The change in volume per atom, maximum gap near the Fermi level, substitution energy and distance to the site's neighbours of 8 tin-doped crystals are listed below. They were computed with VASP, using PBEsol.

```
crystal    crystal structure                      defect  change in volume (%)  max. gap near the Fermi level (eV)  substitution energy (eV)  mean distance to neighbours (Å)
SiO2                P4_32_12  Sn-doped, cell of 24 atoms                 4.274                                 4.0                     4.751                             1.93
Si2CN4                  Aea2  Sn-doped, cell of 28 atoms                −2.952                                 1.9                     3.804                             1.88
KNaTaNbO6               Pmmm  Sn-doped, cell of 40 atoms                 0.991                                 1.9                     5.713                             2.05
C                       Ia-3  Sn-doped, cell of 32 atoms                 9.422                                 1.5                    10.146                             1.96
ZrCoSb          half-Heusler  Sn-doped, cell of 24 atoms                 0.294                                 1.0                     1.034                             2.64
Ga4In3P7                  Cm  Sn-doped, cell of 28 atoms                 0.937                                 0.9                     1.107                             2.55
Y3InN4                  R-3m  Sn-doped, cell of 32 atoms                −0.923                                 0.4                     4.542                             2.33
FeSbO3                   R3c  Sn-doped, cell of 30 atoms                −2.606                                 0.3                     0.126                             2.13
```

The maximum gap near the Fermi level ranges from 0.3 eV for Sn-doped FeSbO3 to 4.0 eV for Sn-doped SiO2. As a tendency, the distance to the site's neighbours is smaller in crystals whose maximum gap near the Fermi level is larger. This does not hold for every pair. Sn-doped ZrCoSb does not fit the pattern when set beside Sn-doped FeSbO3. Its maximum gap near the Fermi level is larger (1.0 eV against 0.3 eV). Its distance to the site's neighbours is larger (2.64 Å against 2.13 Å).

All defects here carry no charge. The energies refer to exchange of atoms with the pure elements.